**Crystals that contain lead compared by elastic constant C12 and Poisson's ratio**

For 9 crystals that contain lead, the elastic constant C12 and Poisson's ratio below were calculated with PET-MAD-S 1.6 in UPET 0.3.1.

```
crystal            C12 (GPa)  Poisson's ratio
Na2SrPbS4 (I-42m)      11.13            0.339
BaMg2Pb (P4/mmm)       20.40            0.285
SiPbP2 (P3m1)          28.56            0.296
Ag4PbP10 (R3m)         33.68            0.314
Mg3Pb5SeS7 (R3m)       39.31            0.272
SnPb4Se5 (I4/mmm)      51.00            0.294
Si7Pb (I-42m)          52.92            0.252
BeAg2PbS4 (I-42m)      53.44            0.356
ZnPbS2 (R-3m)          64.98            0.363
```

- The Poisson's ratio is highest for ZnPbS2 (0.363) and lowest for Si7Pb (0.252).
- Knowing the Poisson's ratio of a crystal in this table says little about its elastic constant C12.
- The 4 crystals that contain sulfur have a mean Poisson's ratio of 0.333, the others one of 0.288.
- SiPbP2 and SnPb4Se5 have nearly the same Poisson's ratio (0.296 and 0.294) but clearly different elastic constant C12: 28.56 GPa against 51.00 GPa.

Whether every crystal listed can be made is not settled by these calculations. Some are known only on paper.